The table lists the density of states near the Fermi level, volume per atom and density of 9 crystals of two elements, which I calculated with r2SCAN in VASP. I list the mean atomic mass for reference. It comes from the formula, not from the calculations.

```
crystal	mean atomic mass (u)	DOS within 0.2 eV of the Fermi level (states/eV per atom)	volume per atom (Å³)	density (g/cm³)
Cu2Pt (I4/mmm)	107.39	0.342	12.802	13.930
ZrAg (CsCl type)	99.55	1.552	20.138	8.208
La2Tl (P6_3/mmc)	160.73	1.424	32.738	8.153
Al2Cd (CdI2 type)	55.46	0.319	18.135	5.078
AuBi (NiAs type)	202.97	0.381	25.672	13.129
LuBi (rock salt)	191.97	0.112	29.878	10.669
GaAs (rock salt)	72.32	0.529	18.890	6.357
Zr3Bi (P6_3/mmc)	120.66	1.177	22.985	8.717
NbW3 (Ama2)	161.11	0.628	16.652	16.066
```

Of all entries, NbW3 shows the highest density, at 16.066 g/cm³, while the lowest density belongs to Al2Cd, at 5.078 g/cm³. Broadly, the mean atomic mass rises with the density across the table, though not in every case. This does not hold for Cu2Pt and La2Tl. With 13.930 g/cm³ against 8.153 g/cm³, Cu2Pt has the higher density, yet its mean atomic mass is lower: 107.39 u against 160.73 u. Since density is the mean atomic mass divided by the volume per atom, La2Tl can be less dense than Cu2Pt despite its heavier atoms. Each atom takes up 32.738 Å³, against 12.802 Å³. ZrAg and La2Tl have nearly the same density (8.208 g/cm³ and 8.153 g/cm³) but clearly different mean atomic masses (99.55 u and 160.73 u).